Point defects in crystals that contain mercury compared by maximum gap near the Fermi level and defect formation energy

We calculate the maximum gap near the Fermi level and defect formation energy of 15 point defects in crystals that contain mercury. We use PBE and run the calculations in VASP 6.6.1. The table below shows the results.

| crystal | crystal structure | defect | max. gap near the Fermi level (eV) | defect formation energy (eV) |
|---|---|---|---|---|
| Cd2HgSeS2 | P3m1 | Cd-on-Hg antisite, cell of 24 atoms | 0.3 | -1.0 |
| Cd4HgS5 | R3m | S vacancy (site 3 of 5), cell of 29 atoms | 0.6 | 1.9 |
| MgCd3HgTe5 | Imm2 | Te-on-Cd antisite (site 2 of 3), cell of 30 atoms | 0.6 | 2.1 |
| MgZn3Hg2S6 | Cm | Zn interstitial, cell of 25 atoms | 0.8 | 1.1 |
| AlInHgSe2S2 | C2 | In vacancy, cell of 34 atoms | 0.7 | 3.3 |
| ZnHgS2 | P3m1 | Hg vacancy (site 3 of 3), cell of 35 atoms | 0.4 | 2.2 |
| ZnHgSiSe4 | I-4 | Si-on-Se antisite, cell of 35 atoms | 1.0 | 2.1 |
| ZnGa4HgS8 | C2 | S vacancy (site 1 of 4), cell of 27 atoms | 1.8 | 2.5 |
| Mg2Zn2HgTe5 | R3m | Mg-on-Te antisite (site 1 of 5), cell of 30 atoms | 0.3 | 2.3 |
| Hg4GeSnSe8 | C2 | Ge-on-Se antisite (site 1 of 4), cell of 28 atoms | 0.2 | 1.2 |
| Cs2CdHgF6 | Fm-3m | Cs vacancy, cell of 29 atoms | 1.9 | 5.5 |
| HgCdSe2 | P3m1 | Se vacancy (next to 1 Cd and 3 Hg), cell of 35 atoms | 0.5 | 1.4 |
| MgHgF4 | Cmmm | Li interstitial, −0.8% biaxial strain in the (100) plane, cell of 25 atoms | 2.0 | -2.8 |
| CsHgF3 | P4/mmm | H interstitial, +2% biaxial strain in the (001) plane, cell of 31 atoms | 0.6 | 2.6 |
| CdHgS2 | Cm | Hg vacancy (site 2 of 3), cell of 35 atoms | 0.5 | 2.6 |

The maximum gap near the Fermi level ranges from 0.2 eV for the Ge-on-Se antisite in Hg4GeSnSe8 to 2.0 eV for the Li interstitial in MgHgF4. Compare the defect formation energy with the maximum gap near the Fermi level. No clear trend links them in this set. Group the crystals. Those that contain fluorine (3 of them) average 1.5 eV in maximum gap near the Fermi level. The remaining ones average 0.6 eV. Here the defects are neutral. We give their energies for atoms exchanged with the pure elements.